Values of change in volume per atom and distance to the site's neighbours for point defects in crystals that contain vanadium

The change in volume per atom and distance to the site's neighbours shown here for 9 point defects in crystals that contain vanadium come from r2SCAN calculations run in VASP 6.6.1.

| crystal | crystal structure | defect | change in volume (%) | mean distance to neighbours (Å) |
|---|---|---|---|---|
| Ti2NbVSi8 | Pmm2 | 6.25% Ge | 0.8 | 2.61 |
| VSi2 | P6_422 | 11.1% Ti | 1.2 | 2.60 |
| VAlFe2 | Immm | 25% Zn, +2% biaxial strain in the (110) plane | 2.3 | 2.53 |
| VCoSi | half-Heusler | 25% Pd | 5.3 | 2.45 |
| NbVN2 | Pmm2 | 12.5% Sb | 1.4 | 2.31 |
| Hf2NbVC4 | Pmmm | 6.25% N | −0.3 | 2.28 |
| Ta4NbVC4 | C2/m | 12.5% Zr | 1.5 | 2.25 |
| Nb3VN4 | P-6m2 | 25% C | 1.2 | 2.18 |
| TaVC2 | R-3m | 25% Mo | 1.8 | 2.18 |

The change in volume per atom doesn't follow the distance to the site's neighbours in any obvious pattern across this table. The largest change in volume per atom in the table belongs to VCoSi with 25% Pd, at 5.3 %, and the smallest change in volume per atom belongs to Hf2NbVC4 with 6.25% N, at −0.3 %.